### Computed shear modulus, longitudinal speed of sound, mean nearest-neighbour distance and maximum zone-centre phonon frequency without LO shift of selected crystals of three elements

Below are the shear modulus, longitudinal speed of sound, mean nearest-neighbour distance and maximum zone-centre phonon frequency without LO shift of 13 crystals of three elements. All values were calculated with MACE-MPA-0 in MACE.

| crystal | structure | shear modulus (GPa) | longitudinal speed of sound (km/s) | mean nearest-neighbour distance (Å) | max. phonon at Γ, no LO shift (cm⁻¹) |
|---|---|---|---|---|---|
| YPdSn | half-Heusler | 18 | 3.591 | 2.8996 | 137 |
| SrHfSe3 | cubic perovskite | 27 | 4.078 | 2.8127 | 204 |
| Fe5Ni4Pt3 | Pm | 80 | 5.000 | 2.5923 | 228 |
| CoNi2Pd | P3m1 | 81 | 5.618 | 2.5034 | 267 |
| FeNi6Pt | Fm-3m | 95 | 5.674 | 2.5535 | 279 |
| InAlSb2 | R3m | 20 | 3.825 | 2.7246 | 289 |
| Ti4Al6Co7 | Im-3m | 56 | 6.448 | 2.4781 | 375 |
| Pt7IrSi8 | Pm | 72 | 4.908 | 2.4272 | 384 |
| Ti2TaSi6 | C222 | 132 | 8.001 | 2.5489 | 397 |
| Zn6Te5O | P31m | 21 | 3.728 | 2.3867 | 405 |
| CdBi2O6 | P4_2/mnm | 45 | 4.590 | 2.1717 | 599 |
| HfTa3C4 | Pm-3m | 229 | 6.879 | 2.2540 | 624 |
| ZnSe3C | R-3c | 11 | 3.339 | 2.0382 | 656 |

Ti2TaSi6 has the highest longitudinal speed of sound in the table, 8.001 km/s, and ZnSe3C has the lowest, 3.339 km/s. As a tendency, the shear modulus increases with the longitudinal speed of sound, so crystals with a higher longitudinal speed of sound mostly show a higher shear modulus. Compared with Fe5Ni4Pt3, Ti4Al6Co7 has a higher longitudinal speed of sound (6.448 km/s against 5.000 km/s) but a lower shear modulus (56 GPa against 80 GPa), which runs against the trend.